**Calculated density, band gap and formation energy for crystals of space group Pm**

The table lists 12 crystals of space group Pm with their density, band gap and formation energy. I calculated all values with LDA in CP2K 2026.2.

| crystal | density (g/cm³) | band gap (eV) | formation energy (eV/atom) |
|---|---|---|---|
| Zr3Si2GeN8 | 4.6 | 1.81 | -1.329 |
| AlGa5P6 | 3.9 | 1.44 | -0.462 |
| Al3GaAs2P2 | 3.6 | 1.29 | -0.517 |
| AlInAsP | 4.4 | 0.93 | -0.361 |
| Al3GaSb2AsP | 4.2 | 0.76 | -0.312 |
| Al2Ga2SbP3 | 3.9 | 0.49 | -0.410 |
| AlIn3AsN3 | 6.2 | 0.00 | -0.363 |
| Ga3InSb2As2 | 5.7 | 0.00 | -0.181 |
| SbAs3 | 6.3 | 0.00 | 0.030 |
| Sb2P2Te3Se3 | 5.8 | 0.00 | 0.019 |
| Fe3NiAs4 | 8.6 | 0.00 | -0.291 |
| Ni4Hg3Si3 | 10.7 | 0.00 | -0.181 |

I see a tendency for a larger band gap to go with a lower density. It is not without exceptions. Compare Zr3Si2GeN8 with Al2Ga2SbP3: Zr3Si2GeN8 has the larger band gap (1.81 eV versus 0.49 eV), but a density (4.6 g/cm³) that is higher than that of Al2Ga2SbP3 (3.9 g/cm³). For density, the range runs from 3.6 g/cm³ for Al3GaAs2P2 up to 10.7 g/cm³ for Ni4Hg3Si3. Averaged over the 6 crystals that contain phosphorus, the density is 4.3 g/cm³, against 7.0 g/cm³ for the rest.

I expect these band gaps to be smaller than measured ones, as is usual with LDA.